# Density, mean nearest-neighbour distance and formation energy computed for crystals that contain manganese

Calculated values of density, mean nearest-neighbour distance and formation energy for 10 crystals that contain manganese follow. Method: PBE, program: GPAW. The mean atomic mass is not a calculated result. It follows from the formula. Not all of these crystals need be possible to make. Calculations like these cannot tell, and some of the crystals exist only on paper.

```
crystal            density (g/cm³)  mean nearest-neighbour distance (Å)  formation energy (eV/atom)  mean atomic mass (u)
Mn2ZnCd (P4/mmm)             7.752                                2.697                        0.20                    72
Mn3Fe5Pt2 (R-3m)            10.982                                2.448                        0.08                    83
MnFe2Co (P4mm)               8.180                                2.448                        0.01                    56
MnFePd2 (I-4m2)              9.451                                2.663                       -0.04                    81
TaNbMnCr3 (R3m)              9.781                                2.573                       -0.11                    81
Mn2AlW (Heusler)            10.362                                2.556                       -0.22                    80
MnAl2Fe (P4/mmm)             5.490                                2.531                       -0.26                    41
VMnAlC (P3m1)                5.191                                2.150                       -0.35                    36
MnCdO3 (I4/mcm)              6.750                                1.993                       -1.31                    43
Sr2MnSnO6 (P-3m1)            5.069                                2.085                       -2.08                    44
```

- The density is highest for Mn3Fe5Pt2 at 10.982 g/cm³ and lowest for Sr2MnSnO6 at 5.069 g/cm³.
- The density and the mean atomic mass tend to increase together across the table.
- Counterexample: MnAl2Fe, density 5.490 g/cm³, mean atomic mass 41 u, against Sr2MnSnO6, density 5.069 g/cm³, mean atomic mass 44 u. The density is higher for MnAl2Fe, the mean atomic mass lower.
- Sr2MnSnO6 has the heavier atoms but is the less dense of the two. Its atoms take up more room: 14.6 Å³ per atom against 12.5 Å³ for MnAl2Fe. Density is mean atomic mass over volume per atom, so the larger volume outweighs the extra mass.